This table covers 13 crystals of space group R3m that contain nitrogen. For each crystal it gives the electronic permittivity, density and minimum direct gap. The values come from calculations with PBE in VASP.

```
crystal    electronic relative permittivity  density (g/cm³)  minimum direct gap (eV)
YSc2InN4                                9.9             5.72                     1.57
ScAlGa2N4                               8.3             5.61                     1.97
YSc2GaN4                               10.3             5.33                     1.50
GeSnN2                                  7.8             5.09                     1.51
Sc2AlGaN4                               9.1             4.87                     1.46
Si2GeN4                                 5.8             4.87                     2.59
GaAlN2                                  5.2             4.62                     2.52
ScGaN2                                  6.7             4.47                     2.14
ScBN2                                   7.7             3.44                     2.61
AlB3N4                                  4.8             3.38                     3.98
ScAlN2                                  6.0             3.28                     3.14
NaNO3                                   2.3             2.19                     2.59
LiNO3                                   2.3             1.82                     2.55
```

Crystals with a higher density mostly have a higher electronic permittivity as well. An exception is Si2GeN4. Its density of 4.87 g/cm³ is higher than the 3.44 g/cm³ of ScBN2. Its electronic permittivity of 5.8 is lower than the 7.7 of ScBN2. GaAlN2 and ScAlN2 are another exception. GaAlN2 has the higher density, with 4.62 g/cm³ against 3.28 g/cm³. Yet its electronic permittivity of 5.2 is lower than that of ScAlN2, which is 6.0. The electronic permittivity has no steady trend in the series ScBN2 7.7, ScAlN2 6.0, ScGaN2 6.7. Here one element is replaced by heavier members of its group.